# Computed electron affinity, ionisation energy and band gap for films that contain arsenic

The table below gives calculated values of the electron affinity, ionisation energy and band gap for 9 films that contain arsenic. All calculations used RPBE as implemented in GPAW. Prior to these calculations, all structures were relaxed with PBE.

```
crystal          crystal structure    film  electron affinity (eV)  ionisation energy (eV)  band gap (eV)
Al2Ga2AsP3(010)                 Cm   5.9 Å                   4.411                     5.6           1.15
InAs(10-10)               wurtzite  15.1 Å                   4.205                     4.7           0.47
Cd2AsCl(11-20)                P3m1   9.0 Å                   4.148                     5.0           0.86
Al5GaAs4P2(010)                 Cm  18.0 Å                   4.060                     5.1           1.05
AlAs(110)              zinc blende  16.2 Å                   4.036                     5.1           1.08
Ga3AsP2(010)                  Imm2  11.8 Å                   3.978                     5.1           1.10
Al3AsP2(100)                Pmn2_1   3.9 Å                   3.638                     5.8           2.21
Ga2AsP(110)                 Pmc2_1  10.3 Å                   3.575                     4.9           1.36
Ga2AsN(11-20)                 P3m1   3.6 Å                   3.111                     5.2           2.08
```

Among the crystals listed, the highest ionisation energy is found for Al3AsP2(100), at 5.8 eV, while InAs(10-10) has the lowest, at 4.7 eV. There is a clear tendency for the ionisation energy to be higher in crystals whose band gap is larger. Exceptions do occur. Ga2AsP(110) has a larger band gap than Al5GaAs4P2(010) (1.36 eV against 1.05 eV), yet its ionisation energy is lower (4.9 eV against 5.1 eV).